Crystals of three elements: density of states near the Fermi level and maximum atomic spin moment

For 9 crystals of three elements, density of states near the Fermi level and maximum atomic spin moment were calculated with rev-vdW-DF2 using VASP. The results are given below. Relaxation of the structures had been done separately with PBE+D3(BJ).

```
crystal          DOS within 0.2 eV of the Fermi level (states/eV per atom)  max. spin moment of an atom (μB)
Mn4Te3Se (P4mm)                                                        0.7                             1.623
NiIrCl6 (C2)                                                           0.6                             1.048
Fe4Te3Se (P4mm)                                                        0.7                             1.956
Cr4Te3Se (P4mm)                                                        0.8                             0.381
VMoSe4 (P-6m2)                                                         0.3                             0.792
VMoS4 (P-6m2)                                                          0.4                             0.629
VSn2Se6 (P-3m1)                                                        0.4                             1.406
Cr2MoS6 (C2/m)                                                         0.5                             1.400
VSnSe4 (P-3m1)                                                         0.4                             1.288
```

The maximum atomic spin moment ranges from 0.381 μB for Cr4Te3Se to 1.956 μB for Fe4Te3Se. No clear relation between density of states near the Fermi level and maximum atomic spin moment is seen in this table.